## Films that contain nickel: computed density of states near the Fermi level, surface energy and work function

For 8 films that contain nickel, the density of states near the Fermi level, surface energy and work function given here come from PBE calculations run in GPAW.

\begin{tabular}{lrrrrr}
\hline
crystal & crystal structure & film & DOS within 0.2 eV of the Fermi level (states/eV per atom) & surface energy (J/m²) & work function (eV) \\
\hline
NiRe3(0001) & P6\_3/mmc & 6.6 Å & 0.99 & 2.984 & 5.268 \\
NiRu(101) & P4/mmm & 10.6 Å & 1.54 & 2.010 & 5.082 \\
CoNiSi2(010) & Pmn2\_1 & 15.6 Å & 0.58 & 2.561 & 4.905 \\
Ni3Sn(100) & Pmmn & 4.3 Å & 1.57 & 1.339 & 4.640 \\
VCo2NiSi2(100) & Pmn2\_1 & 3.6 Å & 0.87 & 2.173 & 4.592 \\
NiCu2Sn(001) & Cmcm & 6.5 Å & 0.57 & 1.008 & 4.543 \\
FeNi3B2(110) & Fmm2 & 3.6 Å & 0.83 & 2.204 & 4.532 \\
Al3Ni2(0001) & P-3m1 & 19.6 Å & 0.26 & 1.672 & 4.234 \\
\hline
\end{tabular}

As a rule, though not strictly, work functions and densities of states near the Fermi level rise together in this table. The tendency does not hold for NiRe3(0001) and Ni3Sn(100). With a larger work function (5.268 eV against 4.640 eV), NiRe3(0001) still has a lower density of states near the Fermi level (0.99 states/eV per atom against 1.57 states/eV per atom). CoNiSi2(010) is also an exception: its work function of 4.905 eV is larger than the 4.592 eV of VCo2NiSi2(100), yet its density of states near the Fermi level of 0.58 states/eV per atom is lower than that of VCo2NiSi2(100) (0.87 states/eV per atom). The densities of states near the Fermi level span 0.26 states/eV per atom (Al3Ni2(0001)) to 1.57 states/eV per atom (Ni3Sn(100)).